This table holds calculated density and volume per atom for 6 crystals of space group P6_3mc that contain phosphorus. The calculations were done in SevenNet at the SevenNet-l3i5 level. The mean atomic mass column needs no calculation, since it follows from the formula alone.

```
crystal   density (g/cm³)  mean atomic mass (u)  volume per atom (Å³)
HfTiSbP             8.078                    95                 19.48
Ga3PN2              5.151                    45                 14.41
Ga2InP3             4.225                    58                 22.74
CaCdGeP2            3.996                    57                 23.86
B4P3N               3.030                    19                 10.29
AlPO4               1.891                    20                 17.85
```

The largest volume per atom in the table belongs to CaCdGeP2, at 23.86 Å³. The smallest belongs to B4P3N, at 10.29 Å³. On the whole, a higher mean atomic mass goes together with a larger volume per atom in this table. One exception is HfTiSbP. Its mean atomic mass is higher than that of CaCdGeP2 (95 u against 57 u), and still its volume per atom, at 19.48 Å³, is smaller than that of CaCdGeP2, at 23.86 Å³.